Table of lattice parameter b, bulk modulus and lattice parameter c for crystals of space group C222_1

Listed here are 6 crystals of space group C222_1 with their lattice parameter b, bulk modulus and lattice parameter c. The values were calculated with PBE, using the unnamed code.

| crystal | b (Å) | bulk modulus (GPa) | c (Å) |
|---|---|---|---|
| SiGeO4 | 7.186 | 19.7 | 7.1193 |
| BaSrSi4 | 9.456 | 55.3 | 6.6453 |
| SiCO4 | 6.341 | 54.5 | 6.3063 |
| GeSnF4 | 7.584 | 7.8 | 8.4603 |
| SiO2 | 8.898 | 20.2 | 8.3971 |
| SnSiO4 | 7.450 | 13.1 | 7.5769 |

The bulk modulus ranges from 7.8 GPa for GeSnF4 to 55.3 GPa for BaSrSi4. Crystals with a higher bulk modulus tend to have a smaller lattice parameter c, although the relation is not strict. One exception is BaSrSi4: its bulk modulus of 55.3 GPa is higher than the 54.5 GPa of SiCO4, but its lattice parameter c, 6.6453 Å, is larger than that of SiCO4, 6.3063 Å.